For 18 crystals of four elements we have calculated the formation energy and mean nearest-neighbour distance with r2SCAN+D3(BJ), using VASP 6.6.1, and the results are collected in the following table. The mean atomic mass in the table is not a result of the calculations. It follows directly from the formula.

```
crystal,formation energy (eV/atom),mean nearest-neighbour distance (Å),mean atomic mass (u)
Nb3MoSeS7 (P3m1),-1.17,2.46,57
Ti4Te3Se3S2 (P3m1),-1.18,2.58,73
TiW3SeS7 (P3m1),-1.03,2.42,75
HfTiSe2S2 (P3m1),-1.57,2.52,75
ZrHf2Te2Se4 (P3m1),-1.36,2.74,113
Bi4S4I3Cl (Pm),-0.69,2.77,115
TiSiP2I2 (Pm),-0.44,2.45,65
NbW3Se6S2 (P3m1),-0.77,2.51,99
TiSnSe3S (P3m1),-0.88,2.59,73
TiWTe2S2 (P3m1),-0.76,2.53,92
ReMo3Se3S5 (P3m1),-0.77,2.44,73
WSnSeS3 (P3m1),-0.45,2.52,80
TiPtSe3S (P3m1),-0.92,2.49,85
Hf3SnSe2S6 (C2/m),-1.45,2.56,84
Na4Ga4Se7S (P3m1),-0.19,2.67,60
Zr2TeSeS2 (P2/m),-1.57,2.64,76
K2SeBr3Cl3 (R-3m),-1.27,2.68,56
W2MoSnS8 (P3m1),-0.73,2.45,70
```

The mean nearest-neighbour distance and the formation energy do not appear to be related in any clear way for these crystals. If we separate the 3 crystals that contain hafnium from the rest, the mean formation energy is -1.46 eV/atom in the first group and -0.85 eV/atom in the second. Compare Nb3MoSeS7 and TiSiP2I2, whose mean nearest-neighbour distance values, 2.46 Å and 2.45 Å, nearly coincide. The formation energy is -1.17 eV/atom for Nb3MoSeS7 and -0.44 eV/atom for TiSiP2I2, a clear difference.

These calculations do not tell us whether every crystal listed can be made. Some of them have so far existed only on paper.